**Comparing crystals that contain nickel by mean nearest-neighbour distance, Debye temperature and Poisson's ratio**

None of the numbers below were measured. The mean nearest-neighbour distance, Debye temperature and Poisson's ratio of these 9 crystals that contain nickel were calculated with PET-OMat-S in UPET.

```
crystal,structure,mean nearest-neighbour distance (Å),elastic Debye temperature (K),Poisson's ratio
Co4Ni3W,P-4m2,2.50,449.8,0.29
FeCoNi9Pt,P3m1,2.48,440.3,0.29
Co2NiCu,P3m1,2.45,440.6,0.30
Ta4NiPt,I422,2.63,303.6,0.33
NiPd2PtSi4,Pm,2.39,363.9,0.33
Ta8CoNi3,P422,2.56,293.4,0.34
CdNi4HgO8,I-4m2,1.99,352.7,0.35
Al5NiRh4,P4/m,2.56,335.1,0.39
NiAgP,Pnma,2.43,196.7,0.44
```

- No crystal in the table exceeds the Debye temperature of Co4Ni3W, at 449.8 K, and none falls below that of NiAgP, at 196.7 K.
- Crystals with a higher Poisson's ratio tend to have a lower Debye temperature, though not in every case.
- Compare CdNi4HgO8 with Ta4NiPt. CdNi4HgO8 has a higher Poisson's ratio, 0.35 against 0.33, and still its Debye temperature, at 352.7 K, is higher than that of Ta4NiPt, at 303.6 K.
- Split the table in two. The 4 crystals that contain cobalt average 406.0 K in Debye temperature, the others 310.4 K.